Table: density of states near the Fermi level and outward shift of the neighbours of point defects in crystals that contain strontium

You'll find 9 point defects in crystals that contain strontium listed below together with their density of states near the Fermi level and outward shift of the neighbours, each calculated with PBEsol using the unnamed code.

| crystal | crystal structure | defect | DOS within 0.4 eV of the Fermi level (states/eV per atom) | mean outward shift of neighbours (Å) |
|---|---|---|---|---|
| Ba2SrSi6 | P-1 | Si vacancy (site 1 of 3), cell of 35 atoms | 0.363 | −0.18 |
| SrZn2Sb2 | P-3m1 | Sr vacancy, cell of 29 atoms | 0.221 | −0.11 |
| SrCu2Sb2 | P4/nmm | Cu vacancy (5-fold site), cell of 29 atoms | 0.324 | −0.09 |
| Sr2Cd5Pt5 | Amm2 | Sr vacancy, cell of 35 atoms | 0.391 | −0.08 |
| Sr3Zn4Sb4 | Immm | Sr vacancy (17-fold site), cell of 32 atoms | 0.337 | −0.06 |
| Sr2AlMoO6 | Fm-3m | O vacancy, cell of 39 atoms | 0.339 | 0.04 |
| SrGa2NiPt | P4/nmm | Ga vacancy (4-fold site), cell of 29 atoms | 0.510 | 0.05 |
| SrGeO3 | cubic perovskite | Sr vacancy, cell of 39 atoms | 0.328 | 0.08 |
| SrAuSi3 | I4mm | Si vacancy (4-fold site), +0.75% biaxial strain in the (001) plane, cell of 24 atoms | 0.318 | 0.08 |

There is no obvious link between the density of states near the Fermi level and the outward shift of the neighbours here.